## Elastic constant C44, minimum optical phonon frequency and transverse speed of sound of crystals of space group F-43m

We calculate the elastic constant C44, minimum optical phonon frequency and transverse speed of sound of 6 crystals of space group F-43m with CHGNet 0.3.0, using the chgnet package, and collect the results in the table below.

```
crystal     C44 (GPa)  min. optical phonon at Γ (cm⁻¹)  transverse speed of sound (km/s)
CsRbSiF6          5.0                            52.82                              1.22
CdCo4HgO8        25.9                            56.35                              1.55
CaCdCo4O8        36.3                            96.62                              1.97
NaLuCo4O8        45.7                           113.08                              2.10
ZnCdCo4O8        32.4                            92.55                              2.10
NaLaTaAlO6       67.5                          -188.40                              3.43
```

The minimum optical phonon frequency ranges from -188.40 cm⁻¹ for NaLaTaAlO6 to 113.08 cm⁻¹ for NaLuCo4O8. Sorting by minimum optical phonon frequency does not bring the elastic constant C44 values into any clear order.

A negative value in this table stands for an imaginary phonon frequency, which means the structure is not stable in this form. Keep in mind that the calculations do not tell us which of these crystals can be made. Some of them exist only on paper.